**Elastic constant C33, Poisson's ratio and Young's modulus of crystals that contain aluminium**

Here we look at 20 crystals that contain aluminium. Their elastic constant C33, Poisson's ratio and Young's modulus were calculated in the unnamed plane-wave code with HSE06, and the table below shows the results.

\begin{tabular}{lrrr}
\hline
crystal & C33 (GPa) & Poisson's ratio & Young's modulus (GPa) \\
\hline
Mn2Al (I4/mmm) & 347.6 & 0.225 & 349 \\
NbAl5Co4 (P4/mmm) & 308.1 & 0.216 & 325 \\
Al4GaIr5 (P4/mmm) & 406.1 & 0.290 & 323 \\
Ta2Al3Ni (P6\_3/mmc) & 375.2 & 0.210 & 315 \\
Al4Co2CuRu (I4/mmm) & 278.5 & 0.234 & 298 \\
Al3Ni2Ru (P4/mmm) & 360.4 & 0.252 & 276 \\
Al2Ru3Mo3 (R32) & 370.2 & 0.325 & 267 \\
Al5Mo (R32) & 296.4 & 0.202 & 231 \\
TiAlCu2 (P4/mmm) & 177.5 & 0.241 & 194 \\
AlGa2Co2 (P-3m1) & 339.2 & 0.296 & 192 \\
AlCo2Ge2 (P-3m1) & 405.0 & 0.297 & 190 \\
HfZn3Al3 (R-3m) & 150.2 & 0.230 & 135 \\
AlCu2 (I4/mmm) & 195.6 & 0.343 & 119 \\
TiAlAg2 (P4/mmm) & 111.3 & 0.322 & 112 \\
Al3CuP2Te2 (P-4m2) & 99.0 & 0.286 & 90 \\
BaMgAl3 (I-4m2) & 91.5 & 0.186 & 90 \\
Y3Mg2Al (P-3m1) & 126.9 & 0.219 & 87 \\
ZnAl2Te4 (P-42m) & 54.2 & 0.246 & 56 \\
Al2CdTe4 (P-42m) & 43.6 & 0.274 & 44 \\
CaAl2Te4 (P-42m) & 39.4 & 0.400 & 17 \\
\hline
\end{tabular}

The elastic constant C33 ranges from 39.4 GPa for CaAl2Te4 up to 406.1 GPa for Al4GaIr5. Crystals with a higher Young's modulus tend to have a higher elastic constant C33 as well. Contrary to this tendency, NbAl5Co4 has a higher Young's modulus than AlCo2Ge2 (325 GPa against 190 GPa), while its elastic constant C33 is lower (308.1 GPa against 405.0 GPa). For the 4 crystals in the table that contain tellurium, the elastic constant C33 averages 59.0 GPa. The other crystals have a mean elastic constant C33 of 271.2 GPa.